# Results for crystals that contain oxygen: calculated volume per atom and minimum direct gap

For each of 8 crystals that contain oxygen, the volume per atom and minimum direct gap given in the table were obtained from LDA calculations carried out with SIESTA 5.4.2.

| crystal | volume per atom (Å³) | minimum direct gap (eV) |
|---|---|---|
| W3MoO12 (R-3) | 13.497 | 0.2 |
| Li2H2SO (Pm) | 10.083 | 3.2 |
| TiSn3O8 (I-42m) | 10.815 | 1.9 |
| MgSn2O3 (P4/nmm) | 16.739 | 1.5 |
| Mg2Zn3O5 (R3m) | 11.505 | 1.6 |
| SnO2 (P6_222) | 21.751 | 1.8 |
| V2ZnO6 (C2/m) | 10.351 | 2.2 |
| SrLi2Nb2O7 (I4/mmm) | 11.351 | 1.9 |

The data suggest an inverse tendency: where the minimum direct gap is larger, the volume per atom is usually smaller. One departure from the trend concerns SnO2 and W3MoO12. With 1.8 eV against 0.2 eV, SnO2 has the larger minimum direct gap, but its volume per atom (21.751 Å³) is larger than that of W3MoO12 (13.497 Å³). The 3 crystals that contain tin have a mean volume per atom of 16.435 Å³, compared with 11.357 Å³ for the remaining ones.